# Volume per atom, lattice parameter b and formation energy across crystals of space group Pm that contain tellurium

Below are calculated volume per atom, lattice parameter b and formation energy for 8 crystals of space group Pm that contain tellurium. Method: r2SCAN, program: the unnamed code. Mean atomic mass is listed for reference. It follows from the formula.

| crystal | mean atomic mass (u) | volume per atom (Å³) | b (Å) | formation energy (eV/atom) |
|---|---|---|---|---|
| Fe2Te3Se | 96 | 20.05 | 3.818 | -0.0929 |
| PdPt3TeSe3 | 132 | 22.91 | 3.741 | -0.3384 |
| CuPb3Te2Se2 | 137 | 30.81 | 4.416 | -0.3659 |
| PtPb3Te2Se2 | 154 | 30.74 | 4.670 | -0.4184 |
| MnPb3Te2Se2 | 136 | 31.63 | 4.461 | -0.5758 |
| MgCd5Te6 | 113 | 35.02 | 4.628 | -0.6466 |
| MgZnCd2Te4 | 103 | 33.14 | 4.529 | -0.6754 |
| Mg5CdTe6 | 83 | 34.04 | 4.589 | -0.9774 |

The largest lattice parameter b belongs to PtPb3Te2Se2 (4.670 Å), the smallest to PdPt3TeSe3 (3.741 Å). As a rule, though with exceptions, the lattice parameter b is smaller where the formation energy is higher. This does not hold for PtPb3Te2Se2 and MgZnCd2Te4, though: the formation energy of PtPb3Te2Se2 is higher (-0.4184 eV/atom compared with -0.6754 eV/atom), yet its lattice parameter b is larger than that of MgZnCd2Te4 (4.670 Å compared with 4.529 Å). 5 of the crystals contain selenium. Their lattice parameter b averages 4.221 Å, while the others come to 4.582 Å.